The table lists the mean nearest-neighbour distance and ionisation energy of 17 films with (110) faces, calculated with PBEsol in Quantum ESPRESSO.

| crystal | crystal structure | film | mean nearest-neighbour distance (Å) | ionisation energy (eV) |
|---|---|---|---|---|
| AlGaO3(110) | C2/m | 5.8 Å | 1.802 | 7.12 |
| Ca2AuN(110) | Cmcm | 6.8 Å | 2.381 | 2.57 |
| CaTe(110) | – | 9 Å, Ca at the surface | 3.046 | 4.43 |
| HgS(110) | zinc blende | 18.7 Å | 2.508 | 5.47 |
| Rb2ICl(110) | P4/mmm | 8.8 Å | 3.423 | 5.24 |
| CaCdTe2(110) | – | 9 Å, Cd at the surface | 2.926 | 5.37 |
| CuCl(110) | zinc blende | 11.2 Å | 2.237 | 5.40 |
| Sc3InN4(110) | P4/mmm | 9.0 Å | 2.188 | 3.97 |
| AlSb(110) | zinc blende | 4.4 Å | 2.613 | 5.16 |
| InAs(110) | zinc blende | 8.6 Å | 2.620 | 4.91 |
| AlN(110) | rock salt | 5.7 Å | 1.907 | 4.66 |
| Sc3Ga2N5(110) | I4/mmm | 8.8 Å | 2.122 | 3.95 |
| Al4CO4(110) | Cmc2_1 | 9.6 Å | 1.770 | 4.24 |
| AlP(110) | zinc blende | 7.7 Å | 2.333 | 5.78 |
| NaAgCl2(110) | P4/mmm | 5.5 Å | 2.690 | 5.37 |
| Pb2TeSe(110) | Pmc2_1 | 12.7 Å | 2.948 | 4.54 |
| Cu5I2Cl3(110) | – | 9 Å, I at the surface | 2.308 | 4.59 |

The highest ionisation energy in the table is found for AlGaO3(110) (7.12 eV), the lowest for Ca2AuN(110) (2.57 eV). The ionisation energy and the mean nearest-neighbour distance do not appear to be related in any clear way here. Nearly equal values of the ionisation energy are found for Rb2ICl(110) and AlSb(110) (5.24 eV, 5.16 eV), but the mean nearest-neighbour distance is clearly different (3.423 Å against 2.613 Å).